# Elemental crystals, calculated volume per atom and density

Given below: volume per atom and density of 6 elemental crystals. All values were calculated with PBE+D2, using VASP 6.6.1.

| crystal | structure | volume per atom (Å³) | density (g/cm³) |
|---|---|---|---|
| Sr | I4_1/amd | 46.1 | 3.2 |
| Te | R-3m | 31.1 | 6.8 |
| B | Pm-3m | 6.5 | 2.7 |
| Tm | bcc | 31.7 | 8.8 |
| Lu | bcc | 29.2 | 9.9 |
| Te | P4/nmm | 34.4 | 6.2 |

Range of the volume per atom: from 6.5 Å³ for B to 46.1 Å³ for Sr. The density does not follow the volume per atom in any clear way. To obtain the density in g/cm³, divide the mean atomic mass (in u) by the volume per atom (in Å³) and multiply by 1.6605.